### Band gap on the k-point mesh and volume per atom of crystals that contain lanthanum

The following table contains calculated band gap on the k-point mesh and volume per atom for 16 crystals that contain lanthanum. The calculations used PBE+U as implemented in VASP. Gaps under 0.1 eV are given as zero. The mean atomic mass is not a result of the calculations. It follows from the chemical formula.

```
crystal       structure  gap on the k-point mesh (eV)  mean atomic mass (u)  volume per atom (Å³)
LaEu2Zn4Pd4        Immm                          0.00                102.73                  20.9
La2EuZnNi3         Cmcm                          0.00                 95.89                  21.4
La3GdCl4O4         Pmm2                          4.16                 64.98                  19.4
La5MnOs3O16         P-1                          0.00                 63.05                  13.3
La5CoRe3O16         P-1                          0.10                 62.72                  13.2
La3VO6           Cmc2_1                          1.78                 56.37                  16.3
Ba4La2Co6O13       Fmmm                          1.70                 55.55                  15.2
La3Mn2O7           Cmcm                          0.00                 53.22                  13.9
La4Ni3O10        I4/mmm                          0.00                 52.45                  12.4
LaVSn2O7           Cmme                          0.98                 49.02                  13.4
La2VMnO6         P2_1/c                          1.23                 47.97                  12.9
La3MnGa5O14        P321                          2.13                 45.40                  13.3
Sr2LaCr2O7         I4mm                          0.00                 44.18                  12.9
LaY3Mn4O12        P-42m                          0.00                 40.87                  11.7
La3Cr5SiO14          P3                          1.32                 40.38                  13.3
LaMnSi2O7          Cmme                          1.61                 32.91                  11.9
```

Among the crystals listed, the volume per atom gives no clear indication of the band gap on the k-point mesh. La5CoRe3O16 and La3MnGa5O14 have nearly the same volume per atom (13.2 Å³ and 13.3 Å³) but clearly different values of band gap on the k-point mesh (0.10 eV and 2.13 eV). Calculations of this kind do not establish whether all of these crystals can be synthesized, and some of them exist only hypothetically.